# Comparison of crystals that contain selenium by minimum direct gaps

For 13 crystals that contain selenium, the minimum direct gaps given below were calculated with LDA in Quantum ESPRESSO 7.5. The crystal structures had been relaxed beforehand with r2SCAN. The mean atomic mass is independent of the calculations, being determined by the formula.

```
crystal      structure  mean atomic mass (u)  minimum direct gap (eV)
Rb2SeCl6         Fm-3m                  51.4                      2.6
MgAl2Se4         I-42m                  56.3                      1.9
Al2CdSe4           I-4                  68.9                      1.9
Mg3CdSeS3         Amm2                  45.1                      1.7
Mg5Zn3Se4S4         Cm                  47.6                      1.7
CuSeCN          P6_3mc                  42.1                      1.7
ZrSnSe2S2          P-4                  72.0                      1.0
ZnSe            P6_3mc                  72.2                      1.0
Zn4Te3Se         I-42m                  90.4                      0.9
Pd2TeSeS2           Pc                  80.6                      0.8
SnSe2            Fd-3m                  92.2                      0.4
Cd4Te3Se         I-42m                 113.9                      0.3
ZnCd3Te3Se         R3m                 108.0                      0.2
```

- The minimum direct gap ranges from 0.2 eV for ZnCd3Te3Se to 2.6 eV for Rb2SeCl6.
- Ordered by mean atomic mass, the crystals fall roughly into the reverse order of minimum direct gap.
- The trend does not hold for Rb2SeCl6 relative to CuSeCN. The mean atomic mass is higher for Rb2SeCl6 (51.4 u) than for CuSeCN (42.1 u), while the minimum direct gap is larger for Rb2SeCl6 (2.6 eV) than for CuSeCN (1.7 eV).
- A mean minimum direct gap of 0.6 eV is found for the 4 crystals that contain tellurium, compared with 1.5 eV for all others.